Results for crystals of the CsCl type: lattice parameter a and density

Calculations with PBE in the unnamed plane-wave code were carried out for 19 crystals of the CsCl type. The table gives the resulting lattice parameter a and density. Unlike the other columns, the mean atomic mass is derived from the formula alone and was not calculated.

```
crystal  a (Å)  density (g/cm³)  mean atomic mass (u)
LiCl      3.28             1.99                 21.20
CsH       3.85             3.88                 66.96
CsBr      4.39             4.18                106.41
CsI       4.67             4.24                129.91
BaTe      4.24             5.75                132.47
InP       3.45             5.90                 72.90
AlCo      2.85             6.15                 42.96
BeNi      2.61             6.31                 33.85
TiNi      3.01             6.49                 53.28
TiCo      2.97             6.66                 53.40
TlBr      4.05             7.09                142.14
CuO       2.64             7.22                 39.77
ZnCu      2.96             8.22                 64.46
LiHg      3.35             9.14                103.77
YHg       3.73             9.29                144.75
AuCl      3.42             9.63                116.21
InPd      3.31            10.17                110.62
CuPd      3.02            10.30                 84.98
HfPd      3.33            12.79                142.46
```

No crystal in the table exceeds the lattice parameter a of CsI, which is 4.67 Å, and none falls below that of BeNi, which is 2.61 Å. There is a general tendency for the lattice parameter a to be larger in crystals with a higher mean atomic mass. One departure from the trend concerns HfPd and CsBr. With a mean atomic mass of 142.46 u, HfPd lies above CsBr at 106.41 u, but its lattice parameter a, 3.33 Å, is smaller than that of CsBr, 4.39 Å.